The table lists the density and elastic constant C33 of 8 crystals that contain copper, which we calculate with PBE in Quantum ESPRESSO 7.5. These calculations leave open whether all the crystals can be made, since some of them are known only from theory.

```
crystal	density (g/cm³)	C33 (GPa)
NaCuCl2 (P4/mmm)	3.348	54.9
CuAu (P4/mmm)	14.462	158.8
Al2CuRh (P4/mmm)	6.799	184.7
AlInCu2Se4 (P-3m1)	4.880	194.0
AlInCu2S4 (P-3m1)	3.910	240.8
Ti2AlCuO6 (R3)	4.652	278.1
CuSnPF (P4/mmm)	5.393	289.6
InCuO2 (R-3m)	6.182	308.4
```

With 308.4 GPa, InCuO2 tops the table in elastic constant C33, and NaCuCl2 comes last with 54.9 GPa. No consistent trend links the elastic constant C33 to the density among the crystals listed.